Quantum ESPRESSO 7.5 calculations at the PBEsol level were carried out for 10 crystals of space group R-3m, and the resulting entropy at 298 K and band gap are tabulated below. Mean atomic masses are obtained from the formulas alone and were not calculated.

```
crystal	entropy at 298 K (J/(K·mol of atoms))	band gap (eV)	mean atomic mass (u)
CsYTe2	48.12	1.085	119
NaYSe2	37.27	1.717	67
Ba2CuClO2	34.23	2.271	68
SrHgO2	31.08	2.453	80
CaSi2	24.87	0.000	32
CaMgO2	17.44	4.342	24
TaMo2B6	15.64	0.000	49
TaV2B6	12.42	0.000	39
ScZr2B6	11.38	0.000	32
Ti2NbB6	10.13	0.000	28
```

Of all entries, the entropy at 298 K is highest for CsYTe2 (48.12 J/(K·mol of atoms)) and lowest for Ti2NbB6 (10.13 J/(K·mol of atoms)). Where the entropy at 298 K is higher, the mean atomic mass is, as a rule, higher too. An exception is formed by CaMgO2 and ScZr2B6: the entropy at 298 K of CaMgO2 (17.44 J/(K·mol of atoms)) is higher than that of ScZr2B6 (11.38 J/(K·mol of atoms)), yet its mean atomic mass (24 u) is lower than that of ScZr2B6 (32 u). NaYSe2 and SrHgO2 also depart from the tendency. Although a higher entropy at 298 K is found for NaYSe2 (37.27 J/(K·mol of atoms) against 31.08 J/(K·mol of atoms)), its mean atomic mass is lower, with 67 u against 80 u for SrHgO2. Averaged over the 4 crystals that contain boron, the entropy at 298 K is 12.39 J/(K·mol of atoms). For the other crystals the average is 32.17 J/(K·mol of atoms). With PBEsol, band gaps are usually obtained smaller than those measured.